## Table of longitudinal speed of sound, Debye temperature and formation energy for crystals that contain calcium

This table covers 20 crystals that contain calcium. Their longitudinal speed of sound, Debye temperature and formation energy were calculated with MACE-MPA-0 using MACE 0.3.16.

\begin{tabular}{lrrr}
\hline
crystal & longitudinal speed of sound (km/s) & elastic Debye temperature (K) & formation energy (eV/atom) \\
\hline
BaCaC2O6 (R-3m) & 4.952 & 334.61 & -2.4290 \\
Ca3TiO5 (I4/mcm) & 6.450 & 472.63 & -3.0846 \\
Ba2SrCa15 (C2/m) & 3.571 & 176.63 & 0.0178 \\
CaCu2GeTe4 (Aem2) & 2.990 & 174.77 & -0.4013 \\
CaMg3Se4 (Cm) & 4.354 & 212.37 & -1.3753 \\
Ca4Se3SO12 (Pm) & 5.428 & 385.76 & -2.0970 \\
CaPbO2 (Pmma) & 3.419 & 242.04 & -2.0359 \\
Ca2LaTaO6 (C2/m) & 5.879 & 408.43 & -3.2569 \\
Ca4SeO3 (Pm-3m) & 6.914 & 512.71 & -2.4633 \\
CaMgO4 (P2\_1/c) & 7.347 & 539.70 & -1.9589 \\
SrCaCd2 (Heusler) & 3.181 & 194.51 & -0.3394 \\
Ca3ZnO4 (Pm-3m) & 7.207 & 588.97 & -2.6299 \\
CaSO3 (Pnma) & 5.930 & 429.09 & -2.2858 \\
CaZnPt3O8 (R3m) & 4.466 & 284.52 & -1.2063 \\
Ca2HfGeO6 (Fm-3m) & 6.649 & 484.73 & -2.9137 \\
BaCaHf2O6 (P4/mmm) & 6.184 & 470.22 & -3.4615 \\
CaZn2CdO4 (Amm2) & 5.066 & 282.84 & -1.7744 \\
SrCa2Te3 (C2/m) & 3.795 & 228.70 & -1.7046 \\
Ca2SiO4 (P2\_1/c) & 6.984 & 524.19 & -3.2218 \\
CaLi4N2 (I4\_1/amd) & 7.809 & 632.68 & -0.5319 \\
\hline
\end{tabular}

- The longitudinal speed of sound and the Debye temperature mostly rise together in this table.
- CaMg3Se4 runs against this tendency: its longitudinal speed of sound of 4.354 km/s is higher than that of CaPbO2 (3.419 km/s), yet its Debye temperature, 212.37 K, is lower than the 242.04 K of CaPbO2.
- Averaged over the 3 crystals that contain strontium, the Debye temperature is 199.95 K, against 410.60 K for the rest.